**Longitudinal speed of sound and bulk modulus across crystals of space group R3**

This page collects 16 crystals of space group R3 together with their longitudinal speed of sound and bulk modulus, which we calculated with SevenNet-l3i5 using SevenNet 0.13.0. Note on the columns: the mean atomic mass follows from the formula alone and does not depend on the calculations.

| crystal | longitudinal speed of sound (km/s) | mean atomic mass (u) | bulk modulus (GPa) |
|---|---|---|---|
| Ir8Si7Ge | 4.581 | 112.9 | 241.3 |
| Ru4SiGe3 | 4.712 | 81.3 | 143.2 |
| ScGaBi2O6 | 4.579 | 62.9 | 102.0 |
| Lu3Al4InO12 | 6.077 | 47.0 | 154.3 |
| Sc2AlN3 | 8.237 | 26.5 | 154.3 |
| LaScTiAlO6 | 6.985 | 35.5 | 160.4 |
| CdBiO3 | 4.080 | 73.9 | 94.2 |
| Co3NiO6 | 6.070 | 33.1 | 155.4 |
| LuAl2GaO6 | 6.813 | 39.5 | 183.6 |
| Al2Hg3S6 | 3.314 | 77.1 | 35.6 |
| LaLuYScO6 | 5.786 | 54.4 | 113.6 |
| Al3InO6 | 8.292 | 29.2 | 201.5 |
| La2ScAlO6 | 5.676 | 44.6 | 111.8 |
| GeSb2O6 | 4.323 | 45.8 | 63.1 |
| Al4GaBi3O12 | 5.728 | 49.8 | 145.3 |
| Sc2AlInO6 | 7.621 | 32.8 | 171.6 |

The longitudinal speed of sound ranges from 3.314 km/s for Al2Hg3S6 up to 8.292 km/s for Al3InO6. As a rule of thumb for this table, a higher longitudinal speed of sound goes along with a lower mean atomic mass, though not in every case. Ir8Si7Ge and CdBiO3 break the pattern: Ir8Si7Ge has the higher longitudinal speed of sound of the two (4.581 km/s versus 4.080 km/s), and still its mean atomic mass (112.9 u) is higher than that of CdBiO3 (73.9 u).